Volume per atom and formation energy in crystals that contain rhenium, calculated values

The table lists the volume per atom and formation energy of 7 crystals that contain rhenium, calculated with r2SCAN+D3(BJ) in VASP.

\begin{tabular}{lrr}
\hline
crystal & volume per atom (Å³) & formation energy (eV/atom) \\
\hline
Re4Se5S3 (Cm) & 19.68 & -0.3293 \\
ReMoSe4 (Cm) & 20.34 & -0.4591 \\
ReMoS4 (R3m) & 18.00 & -0.7172 \\
ReWTe2S2 (Pmn2\_1) & 21.61 & -0.3488 \\
ReTeSe (P6\_3mc) & 23.35 & 0.0353 \\
ReMoTe4 (Cm) & 25.72 & -0.0822 \\
ReMoS4 (Cm) & 17.73 & -0.7356 \\
\hline
\end{tabular}

The formation energy and the volume per atom mostly rise together across the table. Re4Se5S3 has a higher formation energy than ReMoSe4 (-0.3293 eV/atom against -0.4591 eV/atom). Its volume per atom, at 19.68 Å³, is nevertheless smaller than the 20.34 Å³ of ReMoSe4. The formation energy ranges from -0.7356 eV/atom for ReMoS4 (Cm) to 0.0353 eV/atom for ReTeSe. Crystals that contain tellurium, 3 in number, average -0.1319 eV/atom in formation energy. The remaining ones average -0.5603 eV/atom. With one element replaced by the next in its group, the formation energy grows each time: ReMoS4 (Cm) -0.7356 eV/atom, ReMoSe4 -0.4591 eV/atom, ReMoTe4 -0.0822 eV/atom.